## Calculated mean nearest-neighbour distance, lattice thermal conductivity at 300 K and density for crystals that contain chlorine

For 7 crystals that contain chlorine I calculated the mean nearest-neighbour distance, lattice thermal conductivity at 300 K and density with PET-OMAD-S+D3(BJ), using UPET 0.3.1, and collected the results in the table below.

| crystal | structure | mean nearest-neighbour distance (Å) | lattice thermal conductivity at 300 K (W/(m K)) | density (g/cm³) |
|---|---|---|---|---|
| NaCl | rock salt | 2.7520 | 7.28 | 2.3 |
| CaClF | P4/nmm | 2.5094 | 4.35 | 3.3 |
| SrClF | P4/nmm | 2.6355 | 3.79 | 4.2 |
| BaClF | P4/nmm | 2.7819 | 3.51 | 4.8 |
| SrCl2 | fluorite | 2.9554 | 3.42 | 3.3 |
| BaCl2 | fluorite | 3.1025 | 3.38 | 3.8 |
| Na2BrCl | P4/nmm | 2.7624 | 3.01 | 2.9 |

If you sort by lattice thermal conductivity at 300 K, NaCl comes out on top with 7.28 W/(m K) and Na2BrCl at the bottom with 3.01 W/(m K). As a rough rule, crystals with a larger mean nearest-neighbour distance here tend to have a lower lattice thermal conductivity at 300 K, though not in every case. For SrCl2 and Na2BrCl, the mean nearest-neighbour distance is 2.9554 Å and 2.7624 Å, and the lattice thermal conductivity at 300 K is 3.42 W/(m K) and 3.01 W/(m K). Here the crystal with the larger mean nearest-neighbour distance has the higher lattice thermal conductivity at 300 K, against the tendency. The lattice thermal conductivity at 300 K drops step by step along CaClF 4.35 W/(m K), SrClF 3.79 W/(m K), BaClF 3.51 W/(m K), where only one element changes down a single group. With a mean nearest-neighbour distance of 2.7520 Å for NaCl and 2.7624 Å for Na2BrCl, the two are close in that respect, yet the lattice thermal conductivity at 300 K is quite different (7.28 W/(m K) versus 3.01 W/(m K)).